Below are formation energy and Poisson's ratio for 10 crystals that contain zirconium. The values come from PET-OMat-S calculations run in UPET.

| crystal | structure | formation energy (eV/atom) | Poisson's ratio |
|---|---|---|---|
| ZrNbCu2 | Amm2 | 0.0255 | 0.439 |
| CaZrC4 | C2/m | −0.0683 | 0.309 |
| ZrVCo4Si4 | C2/m | −0.5798 | 0.301 |
| Zr4SiGe3 | Pmm2 | −0.5658 | 0.297 |
| ZrNbN2 | P-3m1 | −1.1494 | 0.287 |
| ZrHf2Cr3N6 | Amm2 | −1.1163 | 0.279 |
| ZrTi3Co4Sb4 | P-43m | −0.6707 | 0.264 |
| Zr2HfTiN4 | Cm | −1.7805 | 0.263 |
| ZrCr3N4 | Cmmm | −0.7679 | 0.237 |
| ZrTi2WC4 | R-3m | −0.6550 | 0.221 |

Mostly, the Poisson's ratio is higher in crystals whose formation energy is higher. ZrTi2WC4 and ZrNbN2 go against this. ZrTi2WC4 has the higher formation energy (−0.6550 eV/atom against −1.1494 eV/atom), yet its Poisson's ratio is lower: 0.221 against 0.287. Mean formation energy: −1.2035 eV/atom for the 4 crystals that contain nitrogen, −0.4190 eV/atom for the others.